## Longitudinal speed of sound, bulk modulus, volume per atom and Debye temperature for a set of crystals of space group Pm

The table lists longitudinal speed of sound, bulk modulus, volume per atom and Debye temperature for 12 crystals of space group Pm, calculated with PET-OMat-S in UPET 0.3.1.

```
crystal       longitudinal speed of sound (km/s)  bulk modulus (GPa)  volume per atom (Å³)  elastic Debye temperature (K)
NiPd3Pt2Si3                                  4.7              182.06                 14.17                            280
Cs3K9In2As6                                  2.4               12.36                 36.57                            128
Cs4Sn3PbI12                                  1.8                9.47                 47.61                             92
Ti2V2PdSi3                                   6.5              152.13                 14.70                            443
CoRh                                         5.3              153.96                 12.70                            450
CrW3CN3                                      6.3              338.04                  9.97                            527
Co3Mo3Si2Sn2                                 5.3              153.14                 15.50                            353
Al2Ga4Sb3P3                                  4.8               56.81                 25.27                            315
PdPtSi2                                      5.0              157.22                 15.21                            344
Si3Sn3N8                                     6.6              131.87                 13.58                            479
Ti3PtSi4                                     5.8              139.23                 14.98                            399
Zn3Pd3GeSn                                   3.7              100.77                 16.11                            192
```

Volume per atom and bulk modulus tend to move in opposite directions here. Crystals with a larger volume per atom mostly show a lower bulk modulus. The tendency does not hold for PdPtSi2 compared with Si3Sn3N8. With volume per atom values of 15.21 Å³ and 13.58 Å³, their bulk moduli are 157.22 GPa and 131.87 GPa, so the bulk modulus of PdPtSi2 is higher. Of all entries, CrW3CN3 shows the highest bulk modulus (338.04 GPa) and Cs4Sn3PbI12 the lowest (9.47 GPa).